With optB88-vdW in CP2K, the volume per atom, minimum direct gap and effective electron mass were calculated for 6 crystals that contain lutetium, and the table collects the results.

| crystal | volume per atom (Å³) | minimum direct gap (eV) | electron mass (mₑ) |
|---|---|---|---|
| Lu2Si2O7 (C2/m) | 12.69 | 4.8 | 0.48 |
| Lu2S3 (R-3c) | 23.57 | 2.7 | 0.87 |
| CsLuCdS3 (Cmcm) | 27.88 | 2.6 | 0.30 |
| CsLuCdSe3 (Cmcm) | 31.11 | 2.0 | 0.22 |
| LuPbAsI2 (P-6m2) | 44.81 | 0.9 | 1.24 |
| CaLuScTe2Se2 (P2/m) | 29.16 | 0.6 | 0.38 |

The minimum direct gap of Lu2Si2O7, 4.8 eV, is the largest in the table, and that of CaLuScTe2Se2, 0.6 eV, is the smallest. On the whole, the volume per atom falls as the minimum direct gap rises, though not in every case. A counterexample is CsLuCdSe3, whose minimum direct gap of 2.0 eV is larger than the 0.6 eV of CaLuScTe2Se2, while its volume per atom, 31.11 Å³, is larger than the 29.16 Å³ found for CaLuScTe2Se2.